Computed formation energy, band gap and mean nearest-neighbour distance of selected crystals that contain magnesium

The table lists the formation energy, band gap and mean nearest-neighbour distance of 7 crystals that contain magnesium, calculated with MS2 in GPAW. The column of mean atomic mass comes from the chemical formula alone.

```
crystal,structure,formation energy (eV/atom),mean atomic mass (u),band gap (eV),mean nearest-neighbour distance (Å)
Mg4TeSeS2,Cm,-1.337,45.99,2.56,2.512
CaMgAsI,Pmm2,-0.952,66.55,1.44,2.737
MgGeAsP,I2_12_12_1,-0.354,50.71,1.66,2.417
Mg2AgRh,Heusler,-0.328,64.85,0.00,2.752
Mg2Ge2SbAs2P,C2,-0.265,62.06,1.15,2.448
MgAg,CsCl type,-0.232,66.09,0.00,2.852
MgGeSbAs,I2_12_12_1,-0.177,73.40,0.75,2.549
```

In most cases, the formation energy is lower where the band gap is larger. MgGeSbAs has a larger band gap than Mg2AgRh (0.75 eV against 0.00 eV). Its formation energy is nevertheless higher: −0.177 eV/atom against −0.328 eV/atom.